Crystals of space group C2/m: effective hole mass, effective electron mass, band gap and formation energy

Using VASP 6.6.1 with PBEsol, we calculated the effective hole mass, effective electron mass, band gap and formation energy of 11 crystals of space group C2/m. The table summarises these values.

```
crystal,hole mass (mₑ),electron mass (mₑ),band gap (eV),formation energy (eV/atom)
Be3CdF8,3.03,0.614,5.19,-2.71
ZnH8Br2N4,1.70,0.572,4.23,-0.45
Li2LaAlO4,1.32,0.511,2.65,-2.54
BaSrO4,1.86,1.095,2.43,-1.92
Sc2AlIn3N6,0.54,0.222,1.68,-0.76
Li3Cu2Cl5,2.47,0.516,1.61,-1.24
LaTaSn2O6,0.97,0.408,1.46,-2.37
YSc3In2N6,0.50,0.304,0.65,-1.24
Ca6Si2SO,0.20,0.223,0.57,-1.25
Sc6GaInN8,0.33,0.268,0.55,-1.53
Y2Sc3InN6,0.58,0.317,0.50,-1.60
```

Among these crystals, BaSrO4 has the largest effective electron mass, at 1.095 mₑ, and Sc2AlIn3N6 the smallest effective electron mass, at 0.222 mₑ. There is a general tendency for the effective electron mass to be larger in crystals whose effective hole mass is larger. Compare Sc2AlIn3N6 with Sc6GaInN8. Although the effective hole mass of Sc2AlIn3N6 (0.54 mₑ) is larger than that of Sc6GaInN8 (0.33 mₑ), the effective electron mass of Sc2AlIn3N6 (0.222 mₑ) is smaller than that of Sc6GaInN8 (0.268 mₑ). The mean effective electron mass is 0.278 mₑ among the 4 crystals that contain indium and 0.563 mₑ among the rest.

The band gaps given here come from PBEsol, which usually yields smaller values than measurement.